This table holds calculated values for 8 point defects in crystals that contain chlorine. It gives their gap between filled and empty levels and maximum atomic spin moment. HSE06 in VASP was used. Relaxation of the structures was done earlier, with PBE+D3(BJ).

```
crystal	crystal structure	defect	gap between filled and empty levels (eV)	max. spin moment of an atom (μB)
ScCl3	R-3	Cl vacancy, +1.5% biaxial strain in the (0001) plane, cell of 31 atoms	0.3	0.198
NbS2Cl2	C2/m	Nb vacancy, cell of 29 atoms	0.1	0.205
BiTeCl	P6_3mc	12.5% Sb, +4.5% biaxial strain in the (0001) plane	0.2	0.269
Ca2H2BrCl	P4mm	Se-doped, cell of 24 atoms	1.0	0.457
Al2Se2BrCl	Pmm2	Te-doped, −1.2% biaxial strain in the (001) plane, cell of 24 atoms	0.0	0.480
Ti2BrN2Cl	R3m	Ti vacancy (site 2 of 2), cell of 23 atoms	0.3	0.537
Hf2BrN2Cl	R3m	Hf vacancy (site 2 of 2), cell of 23 atoms	1.0	0.545
NiCl2	R-3m	12.5% Se, −4.5% biaxial strain in the (0001) plane	0.0	1.609
```

The gap between filled and empty levels varies without a clear pattern as the maximum atomic spin moment changes. Compare the Ti vacancy in Ti2BrN2Cl (maximum atomic spin moment 0.537 μB) with the Hf vacancy in Hf2BrN2Cl (maximum atomic spin moment 0.545 μB). The maximum atomic spin moment is nearly the same. The gap between filled and empty levels is not: 0.3 eV against 1.0 eV. The maximum atomic spin moment is largest for NiCl2 with 12.5% Se (1.609 μB) and smallest for the Cl vacancy in ScCl3 (0.198 μB).